### The band gap and electron affinity of sheets that contain titanium

The following table gives calculated band gap and electron affinity for 7 sheets that contain titanium. The calculations used HSE06 as implemented in VASP. All structures had been relaxed with r2SCAN+D3(BJ) prior to the calculations reported here.

```
crystal             form  band gap (eV)  electron affinity (eV)
Hf2TiSe3S3  single layer          1.030                   5.106
TiSn3SeS7       2 layers          1.317                   5.736
TiZnAs2S8   single layer          1.357                   5.221
Hf2TiS6         2 layers          1.398                   5.295
Hf4TiSnS12  single layer          1.422                   5.552
ZrHf2TiS8       2 layers          1.532                   5.253
Hf3TiS8     single layer          1.640                   5.155
```

The band gap does not follow the electron affinity in any evident manner here. The electron affinity is largest for TiSn3SeS7, with 5.736 eV, and smallest for Hf2TiSe3S3, with 5.106 eV.